**Crystals of three elements and their longitudinal speed of sound, Poisson's ratio and bulk modulus**

The table below lists the longitudinal speed of sound, Poisson's ratio and bulk modulus of 12 crystals of three elements, calculated with GFN1-xTB in tblite 0.8.0.

```
crystal	longitudinal speed of sound (km/s)	Poisson's ratio	bulk modulus (GPa)
AlGa2As3 (Cc)	4.59	0.284	59
HfTi3C4 (C2/m)	7.36	0.259	227
AlIn4P5 (I-4m2)	5.00	0.330	69
Al7As6P (R3)	5.40	0.312	68
In6P5N (C222)	4.59	0.331	67
Ti4GeC3 (P-43m)	5.74	0.403	107
Si3GeSn2 (Cm)	5.14	0.323	74
Cu3AgBr4 (Pm-3m)	3.83	0.377	65
ZrWS4 (Pc)	4.30	0.298	66
AlGa2P3 (P3m1)	6.07	0.270	69
Si2Ge7Sn (Imm2)	5.03	0.294	72
Al4As3P (R3m)	5.55	0.306	68
```

Among these crystals, the highest bulk modulus belongs to HfTi3C4, at 227 GPa, and the lowest to AlGa2As3, at 59 GPa. On the whole, the bulk modulus follows the longitudinal speed of sound, with a higher longitudinal speed of sound usually accompanied by a higher bulk modulus. This does not hold for Al4As3P and Si2Ge7Sn. The longitudinal speed of sound of Al4As3P is higher (5.55 km/s against 5.03 km/s), while its bulk modulus is lower (68 GPa against 72 GPa).